Below are the surface energy, band gap, mean nearest-neighbour distance and ionisation energy of 8 films that contain zinc, all computed with PBEsol+D3 using SIESTA.

```
crystal	crystal structure	film	surface energy (J/m²)	band gap (eV)	mean nearest-neighbour distance (Å)	ionisation energy (eV)
ZnO(110)	zinc blende	6.4 Å	1.58	1.595	1.9064	5.894
Zn2CdO3(110)	Cmc2_1	10.1 Å	1.43	0.917	1.9689	5.783
K2Zn6O7(100)	P4_2/mnm	10.8 Å	1.13	1.224	2.0146	5.162
ZnS(110)	zinc blende	5.8 Å	0.88	2.512	2.2863	6.028
ZnF2(110)	rutile	6.8 Å	0.78	3.731	1.9683	8.360
MgZnSe2(11-20)	R3m	4.1 Å	0.61	2.945	2.4306	6.074
Zn3Te2Se(11-20)	P3m1	8.5 Å	0.49	1.941	2.5197	5.429
ZnHg2Te3(010)	Imm2	6.9 Å	0.39	1.339	2.7054	4.994
```

- A higher ionisation energy tends to go with a larger band gap.
- Zn2CdO3(110) goes against this: its ionisation energy is higher than that of ZnHg2Te3(010) (5.783 eV against 4.994 eV), yet its band gap is smaller (0.917 eV against 1.339 eV).
- ZnF2(110) tops the table in band gap with 3.731 eV, while Zn2CdO3(110) is at the bottom with 0.917 eV.
- Crystals that contain oxygen (3 in the table) average 1.245 eV in band gap, the rest 2.494 eV.